Using Quantum ESPRESSO 7.5 with PBEsol, the maximum gap near the Fermi level and maximum atomic spin moment were calculated for 6 point defects in crystals that contain oxygen. The table shows the results.

```
crystal  crystal structure                      defect  max. gap near the Fermi level (eV)  max. spin moment of an atom (μB)
CO2               P4_12_12                    12.5% Sb                                 3.0                              0.14
ZrO2              P4_2/nmc                     6.25% P                                 1.5                              0.29
SnSiO4              C222_1   P-doped, cell of 24 atoms                                 1.1                              0.38
MgV2O6                C2/m                     16.7% N                                 1.1                              0.53
PbTiO3                P4mm  Rh-doped, cell of 40 atoms                                 1.5                              0.54
LaCrO3                R-3c  Ti-doped, cell of 40 atoms                                 1.0                              2.19
```

A larger maximum gap near the Fermi level mostly goes with a smaller maximum atomic spin moment in this table. Against this tendency, Rh-doped PbTiO3 has a larger maximum gap near the Fermi level than P-doped SnSiO4 (1.5 eV against 1.1 eV) and still a larger maximum atomic spin moment (0.54 μB against 0.38 μB). For the maximum gap near the Fermi level, the extremes are CO2 with 12.5% Sb at 3.0 eV and Ti-doped LaCrO3 at 1.0 eV.